For 7 films that contain manganese, the table gives the maximum atomic spin moment and electron affinity that GPAW yields at the PBEsol level.

| crystal | crystal structure | film | max. spin moment of an atom (μB) | electron affinity (eV) |
|---|---|---|---|---|
| MnSbS2Br(010) | C2/m | 7.6 Å | 4.22 | 4.47 |
| MnCdTeSe(11-20) | R3m | 6.5 Å | 4.18 | 4.54 |
| MnZnTe2(11-20) | R3m | 6.5 Å | 4.17 | 4.54 |
| MnHgTeSe(11-20) | P3m1 | 8.8 Å | 4.16 | 4.65 |
| MnCdSeS(11-20) | R3m | 3.8 Å | 4.11 | 4.36 |
| MnCd2S3(010) | Imm2 | 6.0 Å | 4.08 | 4.15 |
| CsKMnH6(110) | F-43m | 6.0 Å | 2.95 | 2.71 |

A larger maximum atomic spin moment tends to go with a larger electron affinity in this set. MnSbS2Br(010) and MnHgTeSe(11-20) run against this tendency: MnSbS2Br(010) has the larger maximum atomic spin moment of the two (4.22 μB against 4.16 μB), yet its electron affinity, 4.47 eV, is smaller than that of MnHgTeSe(11-20), 4.65 eV. The 3 crystals that contain tellurium have a mean electron affinity of 4.58 eV, the others one of 3.92 eV.